## Crystals with the zinc-blende structure: calculated Poisson's ratio and lattice parameter a

Calculations with PBE+D3(BJ) in SIESTA were carried out for 9 crystals with the zinc-blende structure, and the resulting Poisson's ratio and lattice parameter a are collected below.

```
crystal  Poisson's ratio  a (Å)
AlSb                0.27   6.18
GaAs                0.25   5.72
AlP                 0.27   5.47
GaP                 0.24   5.48
AlN                 0.25   4.38
CdTe                0.39   6.55
LiBr                0.38   5.81
AlAs                0.27   5.70
MgTe                0.36   6.46
```

Of the crystals listed, CdTe has the highest Poisson's ratio, at 0.39, and GaP the lowest, at 0.24. On the whole, the lattice parameter a is larger where the Poisson's ratio is higher, although the tendency is not strict. The tendency does not hold for AlP compared with GaAs. With Poisson's ratio values of 0.27 and 0.25, their lattice parameters a are 5.47 Å and 5.72 Å, so the lattice parameter a of AlP is smaller. Averaged over the 4 crystals that contain aluminium, the Poisson's ratio is 0.27. For the remaining crystals the average is 0.32.